I used SIESTA 5.4.2 with WC to calculate the mean nearest-neighbour distance, bulk modulus and Debye temperature of the 10 crystals that contain magnesium in this table.

\begin{tabular}{lrrr}
\hline
crystal & mean nearest-neighbour distance (Å) & bulk modulus (GPa) & elastic Debye temperature (K) \\
\hline
MgHgPb2As4 (I-4) & 2.67 & 45 & 169.79 \\
MgHgSn2As4 (I-4) & 2.64 & 53 & 210.24 \\
MgNi2Te3 (P6\_322) & 2.71 & 83 & 239.87 \\
MgSn3Se4 (Pm-3m) & 2.95 & 57 & 260.29 \\
MgZnCd2O4 (P-4m2) & 2.04 & 117 & 276.79 \\
CaMg2Sb2 (P-3m1) & 2.93 & 42 & 288.97 \\
Mg2Ge (antifluorite) & 2.77 & 55 & 452.39 \\
Mg3SeO2 (P-3m1) & 2.30 & 107 & 504.70 \\
Mg3BN3 (P4/mmm) & 1.78 & 119 & 660.08 \\
CaMg2N2 (P-3m1) & 2.22 & 100 & 704.09 \\
\hline
\end{tabular}

The mean nearest-neighbour distance ranges from 1.78 Å for Mg3BN3 to 2.95 Å for MgSn3Se4. As a rule in this table, a higher bulk modulus goes together with a smaller mean nearest-neighbour distance. An exception is MgSn3Se4: its bulk modulus is higher than that of MgHgPb2As4 (57 GPa against 45 GPa), yet its mean nearest-neighbour distance is larger (2.95 Å against 2.67 Å).